## Calculated density and mean nearest-neighbour distance of crystals that contain tin

MACE-MPA-0 calculations in MACE 0.3.16 give the density and mean nearest-neighbour distance of the 15 crystals that contain tin listed here. The formula alone fixes the mean atomic mass, so it is not a result of the calculations.

```
crystal       structure  mean atomic mass (u)  density (g/cm³)  mean nearest-neighbour distance (Å)
IrSn          NiAs type                 155.5           12.938                                2.721
Nb6InSn            Pm-3                  98.9            8.626                                2.746
La8SnPb5            I-4                 161.9            7.806                                3.293
Ba3ZrNbSnO9        Amm2                  57.3            6.364                                2.252
MnAu2SnS4         I-42m                  87.0            6.304                                2.420
Sn3O4          P4_2/mbc                  60.0            5.755                                2.116
Li4Cd2PdSn       P4/mmm                  59.7            5.741                                2.790
Ge4SnC             P2_1                  70.2            5.740                                2.194
Sn4Sb2BrCl         P2/m                 104.2            5.515                                3.105
NaSn2As2           R-3m                  82.1            5.179                                2.796
Ge2SnO6            C2/c                  40.0            4.792                                1.789
K3Ba2NaSn2O8         P1                  48.8            4.527                                2.305
Ca3SnSe4           Pmmm                  69.4            4.242                                2.983
Si5Sn             P-3m1                  43.2            3.145                                2.416
SiSn3O8           P-4m2                  42.7            2.713                                1.801
```

Of all entries, La8SnPb5 has the largest mean nearest-neighbour distance (3.293 Å) and Ge2SnO6 the smallest (1.789 Å). In most cases, the crystals with the higher mean atomic mass also have the larger mean nearest-neighbour distance. Against this tendency, IrSn has a higher mean atomic mass than Ca3SnSe4 (155.5 u against 69.4 u) and yet a smaller mean nearest-neighbour distance (2.721 Å against 2.983 Å). Sn3O4 and Li4Cd2PdSn have nearly the same mean atomic mass, 60.0 u and 59.7 u, but clearly different mean nearest-neighbour distances, 2.116 Å and 2.790 Å.